Band gap, mean nearest-neighbour distance and effective electron mass of single layers

This table holds band gap, mean nearest-neighbour distance and effective electron mass for 10 single layers. The calculations used PBEsol as implemented in GPAW 26.7.0.

```
crystal,band gap (eV),mean nearest-neighbour distance (Å),electron mass (mₑ)
In2Si2Te5S,0.8,2.462,0.3
CuSbBr4,0.5,2.697,0.3
TlF,3.5,2.420,0.4
W3MoTe8,1.2,2.705,0.5
Al8Te4Se3S,1.3,2.517,0.5
Al2TeS,1.0,2.491,0.5
YTeI,1.9,3.016,0.6
InCl3,4.0,2.526,0.8
Mo4Te4SeS3,1.2,2.513,0.8
BaIBr,4.4,3.283,0.9
```

Crystals with a larger effective electron mass mostly have a larger band gap as well. Compare Mo4Te4SeS3 and TlF. Mo4Te4SeS3 has a larger effective electron mass (0.8 mₑ, against 0.4 mₑ for TlF), but a smaller band gap (1.2 eV, against 3.5 eV).